Band gap and lattice parameter c of crystals of space group P2_1/m that contain sulfur, calculated values

Here are the calculated band gap and lattice parameter c for 7 crystals of space group P2_1/m that contain sulfur, obtained with vdW-DF-cx in SIESTA. The mean atomic mass column comes from the formula, not from the calculations.

| crystal | mean atomic mass (u) | band gap (eV) | c (Å) |
|---|---|---|---|
| Na5InS4 | 36 | 2.0 | 7.853 |
| Bi4SeS5 | 108 | 0.9 | 11.289 |
| Sb4SeS5 | 73 | 0.9 | 11.262 |
| Ge2SeS | 64 | 0.9 | 10.762 |
| ZrHfS4 | 66 | 0.8 | 9.433 |
| TiS3 | 36 | 0.2 | 8.692 |
| Sn3S2 | 84 | 0.0 | 8.782 |

The lattice parameter c ranges from 7.853 Å for Na5InS4 to 11.289 Å for Bi4SeS5. Crystals with a higher mean atomic mass mostly have a larger lattice parameter c as well, though not without exceptions. An exception is Sn3S2: its mean atomic mass is higher than that of Ge2SeS (84 u against 64 u), yet its lattice parameter c is smaller (8.782 Å against 10.762 Å).